### A comparison of maximum gap near the Fermi level, change in volume per atom, distance to the site's neighbours and maximum atomic spin moment across point defects in crystals that contain calcium

For 7 point defects in crystals that contain calcium, we collect here the maximum gap near the Fermi level, change in volume per atom, distance to the site's neighbours and maximum atomic spin moment as obtained from LDA calculations carried out in VASP.

```
crystal    crystal structure                                                              defect  max. gap near the Fermi level (eV)  change in volume (%)  mean distance to neighbours (Å)  max. spin moment of an atom (μB)
CaClF                 P4/nmm                   12.5% O, +0.75% biaxial strain in the (001) plane                               4.839                  -0.2                            2.281                              0.47
CaZrO3                  P3m1  Sc-doped, +2% biaxial strain in the (0001) plane, cell of 30 atoms                               3.452                   0.2                            2.028                              0.09
BaCaCl2F2               P4mm                                                             12.5% S                               3.733                   0.3                            3.328                              0.42
CaHf2O5                 Cmcm                                           H-doped, cell of 32 atoms                               4.156                   0.3                            2.290                              0.14
Ba2CaMoO6               I4/m                                                             16.7% F                               2.377                   2.2                            2.210                              0.67
SrCaO2                  R-3m                                           P-doped, cell of 28 atoms                               1.682                   5.0                            2.701                              0.30
CaLi6Cl8               Fm-3m                                          Pb-doped, cell of 30 atoms                               3.011                  11.4                            2.979                              0.28
```

Crystals with a larger change in volume per atom tend to have a smaller maximum gap near the Fermi level. Not every pair follows this pattern. Although H-doped CaHf2O5 has a larger change in volume per atom than Sc-doped CaZrO3, 0.3 % versus 0.2 %, its maximum gap near the Fermi level of 4.156 eV is larger than that of Sc-doped CaZrO3, which is 3.452 eV. At one end of the range stands Pb-doped CaLi6Cl8, with a change in volume per atom of 11.4 %, and at the other CaClF with 12.5% O, with -0.2 %.